### Point defects in crystals that contain oxygen: change in volume per atom and distance to the site's neighbours

Calculations with PET-OMat-S, run in UPET, provide the change in volume per atom and distance to the site's neighbours of the 10 point defects in crystals that contain oxygen listed below.

| crystal | crystal structure | defect | change in volume (%) | mean distance to neighbours (Å) |
|---|---|---|---|---|
| ZrSiO4 | I4_1/a | Lu-doped, cell of 24 atoms | 1.8 | 2.2917 |
| BaSrTiSnO6 | F-43m | La-doped, cell of 40 atoms | -0.1 | 2.8220 |
| GaAgO2 | Pna2_1 | S-doped, cell of 32 atoms | 2.7 | 2.2849 |
| GeNi2O4 | spinel | Pd-doped, cell of 28 atoms | 2.2 | 2.1792 |
| NiO | rock salt | 12.5% Cu | 0.1 | 2.1310 |
| WTeO6 | R-3 | Ta-doped, +1% biaxial strain in the (0001) plane, cell of 32 atoms | 1.0 | 1.9691 |
| ZnSnO3 | R3c | In-doped, cell of 40 atoms | 0.6 | 2.1826 |
| HfSiO4 | I4_1/amd | 25% Re | 4.9 | 1.8767 |
| Zn2CdO3 | Cm | 8.33% Mn | 0.7 | 2.0752 |
| MnSnO3 | R-3 | Nb-doped, cell of 40 atoms | -0.3 | 2.0527 |

Among the crystals in the table, HfSiO4 with 25% Re has the largest change in volume per atom, at 4.9 %, while Nb-doped MnSnO3 has the smallest, at -0.3 %. Within this set, the distance to the site's neighbours does not follow the change in volume per atom in any recognizable way. The 3 crystals that contain tin have a mean change in volume per atom of 0.1 %, compared with 1.9 % for the others.